Computed change in volume per atom and distance to the site's neighbours for point defects in crystals that contain iridium

We calculated the change in volume per atom and distance to the site's neighbours of 14 point defects in crystals that contain iridium. The calculations used PBEsol and were run in Quantum ESPRESSO.

<table>
<tr><th>crystal</th><th>crystal structure</th><th>defect</th><th>change in volume (%)</th><th>mean distance to neighbours (Å)</th></tr>
<tr><td>Ir3Ru7</td><td>P3m1</td><td>14.3% Mn</td><td>−1.91</td><td>2.598</td></tr>
<tr><td>Ir</td><td>fcc</td><td>6.25% Co</td><td>−1.38</td><td>2.682</td></tr>
<tr><td>LaIr2</td><td>cubic Laves</td><td>Hf-doped, cell of 24 atoms</td><td>−1.34</td><td>3.127</td></tr>
<tr><td>YIr2</td><td>cubic Laves</td><td>12.5% Zr</td><td>−0.71</td><td>3.104</td></tr>
<tr><td>PdIrGe</td><td>P4/nmm</td><td>Ni-doped, cell of 24 atoms</td><td>−0.50</td><td>2.381</td></tr>
<tr><td>Al2Co3Ir3</td><td>P-6m2</td><td>11.1% Ni</td><td>−0.03</td><td>2.615</td></tr>
<tr><td>IrO2</td><td>P4_2/mnm</td><td>N-doped, cell of 24 atoms</td><td>0.02</td><td>1.916</td></tr>
<tr><td>IrMo3</td><td>Pm-3n</td><td>25% Pt</td><td>0.25</td><td>2.770</td></tr>
<tr><td>Hf2TiIrSi4</td><td>Pm</td><td>25% Zr</td><td>0.45</td><td>2.652</td></tr>
<tr><td>IrWO4</td><td>P-42_1m</td><td>25% Nb</td><td>0.70</td><td>2.005</td></tr>
<tr><td>PdIr2W</td><td>P-6m2</td><td>25% Au, +0.75% biaxial strain in the (0001) plane</td><td>0.73</td><td>2.805</td></tr>
<tr><td>AlIr2Si2</td><td>P-3m1</td><td>16.7% Cu</td><td>0.80</td><td>2.608</td></tr>
<tr><td>Ir4Si3Ge</td><td>Pmc2_1</td><td>16.7% As</td><td>2.25</td><td>2.591</td></tr>
<tr><td>Mn2IrGe</td><td>F-43m</td><td>25% Sb</td><td>3.27</td><td>2.624</td></tr>
</table>

The distance to the site's neighbours ranges from 1.916 Å for N-doped IrO2 to 3.127 Å for Hf-doped LaIr2. No clear link between the distance to the site's neighbours and the change in volume per atom appears in these results.